## Calculated volume per atom, density of states near the Fermi level and Fermi velocity for crystals that contain molybdenum

The following 15 crystals that contain molybdenum were calculated with LDA in VASP 6.6.1. The table gives their volume per atom, density of states near the Fermi level and Fermi velocity.

<table>
<tr><th>crystal</th><th>structure</th><th>volume per atom (Å³)</th><th>DOS within 0.2 eV of the Fermi level (states/eV per atom)</th><th>mean Fermi velocity (×10⁵ m/s)</th></tr>
<tr><td>PtMoSi</td><td>half-Heusler</td><td>16.6</td><td>1.21</td><td>2.57</td></tr>
<tr><td>CrMoN2</td><td>P-6m2</td><td>8.8</td><td>0.72</td><td>2.71</td></tr>
<tr><td>MnMo</td><td>CsCl type</td><td>12.6</td><td>1.49</td><td>3.34</td></tr>
<tr><td>NbAlMo2</td><td>P4/mmm</td><td>15.5</td><td>0.86</td><td>3.69</td></tr>
<tr><td>MoS2</td><td>CdI2 type</td><td>16.5</td><td>0.41</td><td>3.93</td></tr>
<tr><td>MoSb</td><td>NiAs type</td><td>20.6</td><td>0.67</td><td>4.01</td></tr>
<tr><td>Mo2BC</td><td>R-3m</td><td>10.5</td><td>0.35</td><td>4.21</td></tr>
<tr><td>PtIrWMo</td><td>Pmmm</td><td>14.6</td><td>0.61</td><td>4.92</td></tr>
<tr><td>RuMo</td><td>WC type</td><td>14.1</td><td>0.88</td><td>5.23</td></tr>
<tr><td>MoAs</td><td>NiAs type</td><td>15.6</td><td>0.50</td><td>5.35</td></tr>
<tr><td>Nb3Mo</td><td>Fm-3m</td><td>16.5</td><td>0.99</td><td>6.12</td></tr>
<tr><td>AgMo</td><td>P4/mmm</td><td>15.4</td><td>0.64</td><td>6.13</td></tr>
<tr><td>NaMoO2</td><td>R-3m</td><td>9.9</td><td>0.26</td><td>6.67</td></tr>
<tr><td>NbVMo2</td><td>F-43m</td><td>14.9</td><td>0.69</td><td>6.72</td></tr>
<tr><td>WMo3</td><td>Immm</td><td>15.2</td><td>0.58</td><td>7.12</td></tr>
</table>

MoSb shows the largest volume per atom in the table (20.6 Å³). The smallest volume per atom belongs to CrMoN2 (8.8 Å³). No consistent trend links the density of states near the Fermi level to the volume per atom across these crystals.